Calculations with PBEsol in Quantum ESPRESSO 7.5 supplied the electron affinity, surface energy and band gap shown here for 9 films that contain selenium.

| crystal | crystal structure | film | electron affinity (eV) | surface energy (J/m²) | band gap (eV) |
|---|---|---|---|---|---|
| CdSe2O5(001) | C2/c | 13.1 Å | 3.51 | 0.2 | 3.132 |
| Zn5TeSe2S2(11-20) | R3m | 7.9 Å | 3.61 | 0.3 | 1.950 |
| Be3HgSe2S2(11-20) | R3m | 7.3 Å | 3.86 | 0.2 | 1.728 |
| CdPb2SeS2(10-10) | P-3m1 | 7.1 Å | 4.00 | 0.4 | 1.064 |
| ZnAlAsSe(11-20) | R3m | 6.0 Å | 4.58 | 0.6 | 0.973 |
| Ge2SnTe2Se(010) | Cm | 4.2 Å | 3.98 | 0.3 | 0.598 |
| GaCuSe2(110) | I-42d | 5.9 Å | 4.72 | 0.4 | 0.588 |
| Pb4TeSe2S(100) | C2/m | 7.1 Å | 4.94 | 0.7 | 0.210 |
| PdPtSe4(001) | P2_1/c | 11.8 Å | 4.48 | 0.6 | 0.195 |

Among all entries, Pb4TeSe2S(100) shows the largest electron affinity (4.94 eV) and CdSe2O5(001) the smallest (3.51 eV). Across the table, electron affinity mostly increases along with surface energy, so a higher surface energy tends to mean a larger electron affinity. For PdPtSe4(001) (surface energy 0.6 J/m², electron affinity 4.48 eV) and GaCuSe2(110) (surface energy 0.4 J/m², electron affinity 4.72 eV), the tendency fails: the higher surface energy belongs to PdPtSe4(001), yet its electron affinity is smaller.